The table below lists the lattice parameter c, density and Fermi velocity of 9 crystals of space group Cm, all calculated with PBE in Quantum ESPRESSO.

| crystal | c (Å) | density (g/cm³) | mean Fermi velocity (×10⁵ m/s) |
|---|---|---|---|
| Co2CuRu | 4.4675 | 9.752 | 2.497 |
| NiCu2Ru | 4.5772 | 9.718 | 2.117 |
| TiTaSiGe | 4.7177 | 8.519 | 4.301 |
| B2AsN | 5.1548 | 4.199 | 4.975 |
| TaNbCN | 5.2034 | 11.082 | 3.341 |
| B2SbN | 5.4521 | 5.105 | 6.742 |
| GaInSbN | 5.7611 | 6.416 | 6.074 |
| AlInSbN | 5.8803 | 5.639 | 5.082 |
| InAlSb2 | 6.4067 | 6.156 | 8.243 |

Of all the entries, InAlSb2 has the highest Fermi velocity, at 8.243 ×10⁵ m/s, and NiCu2Ru has the lowest, at 2.117 ×10⁵ m/s. There is a rough trend in the table: a higher Fermi velocity mostly comes with a larger lattice parameter c. An exception to watch for is B2SbN. Its Fermi velocity of 6.742 ×10⁵ m/s is above the 5.082 ×10⁵ m/s of AlInSbN, and still its lattice parameter c (5.4521 Å) is smaller than that of AlInSbN (5.8803 Å). If we take only the 4 crystals that contain antimony, the Fermi velocity averages 6.535 ×10⁵ m/s. Over the remaining crystals it averages 3.446 ×10⁵ m/s.